Crystals that contain lanthanum: mean nearest-neighbour distance, density and band gap

The table holds calculated mean nearest-neighbour distance, density and band gap of 8 crystals that contain lanthanum. Method: optB88-vdW. Program: SIESTA 5.4.2. The mean atomic mass is not a calculated result. It follows from the formula.

```
crystal	structure	mean atomic mass (u)	mean nearest-neighbour distance (Å)	density (g/cm³)	band gap (eV)
La2ZnP2Te	P-6m2	88.8	2.65	4.4	1.1
LaSBr	P4/nmm	83.6	2.93	5.2	1.1
LaFeGe3	I4mm	82.5	2.50	7.1	0.0
LaSCl	P4/nmm	68.8	2.92	4.7	1.1
La2CuO4	I4/mmm	57.9	2.23	6.6	0.0
LaYO3	C2/m	55.2	2.31	6.0	3.9
KLaHfTiO6	Pm	50.0	2.12	6.3	2.2
KLaHfTiO6	Pmm2	50.0	2.12	6.3	2.2
```

Sorted by mean nearest-neighbour distance, the crystals show a mostly rising mean atomic mass. A crystal with a larger mean nearest-neighbour distance usually has a higher mean atomic mass. LaSBr and La2ZnP2Te break the trend. The mean nearest-neighbour distance is larger for LaSBr (2.93 Å) than for La2ZnP2Te (2.65 Å). The mean atomic mass is lower for LaSBr (83.6 u) than for La2ZnP2Te (88.8 u).